Crystals that contain nitrogen: minimum direct gaps

This table holds minimum direct gaps of 9 crystals that contain nitrogen. None of it is measured. I calculated everything with PBE0 in PySCF 2.15.1. The structures were relaxed beforehand with PBEsol. The mean atomic mass column comes straight from the formula.

| crystal | structure | mean atomic mass (u) | minimum direct gap (eV) |
|---|---|---|---|
| Ga2PN | P-4m2 | 46.1 | 1.025 |
| Al3P2N | P3m1 | 26.2 | 1.553 |
| Li3N | P6/mmm | 8.7 | 2.949 |
| ScAlInN3 | P3m1 | 38.1 | 4.247 |
| ScGaN2 | P3m1 | 35.7 | 4.120 |
| GaB2PN2 | P3m1 | 25.1 | 2.514 |
| InBN2 | P3m1 | 38.4 | 2.647 |
| InB2PN2 | P3m1 | 32.6 | 1.080 |
| ScGaInN3 | P3m1 | 45.3 | 3.502 |

In this table the minimum direct gap does not follow the mean atomic mass in any clear way. Averaged over the 3 crystals that contain scandium, the minimum direct gap is 3.956 eV. For the others it is 1.961 eV. ScAlInN3 and InBN2 have nearly the same mean atomic mass, 38.1 u and 38.4 u, but clearly different minimum direct gaps: 4.247 eV and 2.647 eV. Of all entries, ScAlInN3 has the largest minimum direct gap (4.247 eV) and Ga2PN the smallest (1.025 eV).